I calculated the distance to the site's neighbours and change in volume per atom of 16 lead-doped crystals with PBEsol in the unnamed plane-wave code, and the table below lists the results.

```json
[
  {"crystal": "BaRuO3", "crystal structure": "cubic perovskite", "defect": "Pb-doped, cell of 35 atoms", "mean distance to neighbours (Å)": 2.786, "change in volume (%)": -0.44},
  {"crystal": "La6MgAl", "crystal structure": "P4/mmm", "defect": "Pb-doped, cell of 32 atoms", "mean distance to neighbours (Å)": 3.507, "change in volume (%)": -0.20},
  {"crystal": "SiSn6O8", "crystal structure": "F-43m", "defect": "Pb-doped, cell of 30 atoms", "mean distance to neighbours (Å)": 2.227, "change in volume (%)": 0.58},
  {"crystal": "IrSb3", "crystal structure": "Im-3", "defect": "Pb-doped, cell of 32 atoms", "mean distance to neighbours (Å)": 2.832, "change in volume (%)": 0.59},
  {"crystal": "CaSb2", "crystal structure": "Cmcm", "defect": "Pb-doped, cell of 24 atoms", "mean distance to neighbours (Å)": 3.183, "change in volume (%)": 0.79},
  {"crystal": "Sc2Al2InN5", "crystal structure": "R3m", "defect": "Pb-doped, cell of 40 atoms", "mean distance to neighbours (Å)": 2.316, "change in volume (%)": 0.98},
  {"crystal": "In2Pt", "crystal structure": "antifluorite", "defect": "Pb-doped, cell of 24 atoms", "mean distance to neighbours (Å)": 2.806, "change in volume (%)": 1.00},
  {"crystal": "AlGaIn3Sb5", "crystal structure": "R3m", "defect": "Pb-doped, cell of 40 atoms", "mean distance to neighbours (Å)": 2.919, "change in volume (%)": 1.05},
  {"crystal": "Al2In3As5", "crystal structure": "R3m", "defect": "Pb-doped, cell of 40 atoms", "mean distance to neighbours (Å)": 2.737, "change in volume (%)": 1.17},
  {"crystal": "GaIn5N6", "crystal structure": "P31m", "defect": "Pb-doped, cell of 36 atoms", "mean distance to neighbours (Å)": 2.256, "change in volume (%)": 1.20},
  {"crystal": "ZrN", "crystal structure": "rock salt", "defect": "Pb-doped, cell of 32 atoms", "mean distance to neighbours (Å)": 2.412, "change in volume (%)": 2.60},
  {"crystal": "AlGaInSb2P", "crystal structure": "C222_1", "defect": "Pb-doped, cell of 24 atoms", "mean distance to neighbours (Å)": 2.924, "change in volume (%)": 2.88},
  {"crystal": "ZnTe", "crystal structure": "wurtzite", "defect": "Pb-doped, cell of 36 atoms", "mean distance to neighbours (Å)": 3.029, "change in volume (%)": 3.00},
  {"crystal": "Al7Cu", "crystal structure": "P2/m", "defect": "Pb-doped, cell of 32 atoms", "mean distance to neighbours (Å)": 2.973, "change in volume (%)": 3.11},
  {"crystal": "GaCuO2", "crystal structure": "Pna2_1", "defect": "Pb-doped, cell of 32 atoms", "mean distance to neighbours (Å)": 2.581, "change in volume (%)": 3.63},
  {"crystal": "NaMgBO3", "crystal structure": "C2/c", "defect": "Pb-doped, cell of 36 atoms", "mean distance to neighbours (Å)": 2.635, "change in volume (%)": 6.06}
]
```

I see no clear relation between the distance to the site's neighbours and the change in volume per atom in this table. Pb-doped NaMgBO3 has the largest change in volume per atom in the table, 6.06 %, and Pb-doped BaRuO3 the smallest, -0.44 %.